## Films with (001) faces that contain nitrogen: mean nearest-neighbour distance and surface energy

For 9 films with (001) faces that contain nitrogen, the table gives the mean nearest-neighbour distance and surface energy as calculated with SevenNet-l3i5. The calculations were run in SevenNet.

| crystal | crystal structure | film | mean nearest-neighbour distance (Å) | surface energy (J/m²) |
|---|---|---|---|---|
| Sr2NF(001) | Fd-3m | 5.3 Å | 2.523 | 0.4 |
| Sc2AlN3(001) | I4/mmm | 6.5 Å | 2.023 | 0.8 |
| LuN(001) | rock salt | 9.5 Å | 2.314 | 1.1 |
| TaNO(001) | P2_1/c | 5.1 Å | 1.925 | 1.2 |
| Ti2N(001) | I4_1/amd | 11.0 Å | 2.059 | 1.6 |
| TiN(001) | rock salt | 6.3 Å | 2.074 | 1.6 |
| Nb2CrCN2(001) | Immm | 4.6 Å | 2.069 | 1.9 |
| Ti2NbCN2(001) | Immm | 18.3 Å | 2.133 | 2.1 |
| HfTi2N3(001) | Immm | 9.2 Å | 2.115 | 2.4 |

Knowing the surface energy of one of these crystals doesn't tell you much about its mean nearest-neighbour distance. Of all the crystals here, Sr2NF(001) has the largest mean nearest-neighbour distance (2.523 Å), while TaNO(001) has the smallest (1.925 Å).